Table of change in volume per atom and distance to the site's neighbours for point defects in crystals that contain magnesium

Change in volume per atom and distance to the site's neighbours, calculated with CHGNet 0.3.0 in the chgnet package, for 9 point defects in crystals that contain magnesium. Values are below.

| crystal | crystal structure | defect | change in volume (%) | mean distance to neighbours (Å) |
|---|---|---|---|---|
| Mg4Zn3O7 | R3m | 4.76% N | 0.465 | 2.1133 |
| BaMg2Bi2 | P-3m1 | 16.7% In, +1.5% biaxial strain in the (0001) plane | 0.461 | 3.0865 |
| Mg5ZnO6 | P2/m | 8.33% N | 0.629 | 2.1249 |
| CeMgPd | P-62m | 11.1% Sr | 1.447 | 3.3400 |
| Ba2MgReO6 | Fm-3m | 16.7% N | 1.042 | 2.0880 |
| MgZn3O4 | Cm | Ga-doped, −2.4% biaxial strain in the (11-20) plane, cell of 32 atoms | 0.193 | 1.8851 |
| MgO | rock salt | F-doped, cell of 54 atoms | 1.061 | 2.2088 |
| MgCr2O4 | spinel | 25% Mn | 0.335 | 2.0490 |
| MgZn2O3 | Imm2 | 25% Al, +1% biaxial strain in the (100) plane | −0.723 | 1.8085 |

Largest value of distance to the site's neighbours is for CeMgPd with 11.1% Sr (3.3400 Å). Smallest is for MgZn2O3 with 25% Al (1.8085 Å). Trend: larger distance to the site's neighbours, larger change in volume per atom. It holds for most rows, not all.

One case that does not fit: BaMg2Bi2 with 16.7% In against Ba2MgReO6 with 16.7% N. The distance to the site's neighbours of BaMg2Bi2 with 16.7% In is larger (3.0865 Å against 2.0880 Å). Its change in volume per atom is smaller (0.461 % against 1.042 %). 4 crystals contain zinc. Their mean distance to the site's neighbours is 1.9829 Å. The others average 2.5545 Å.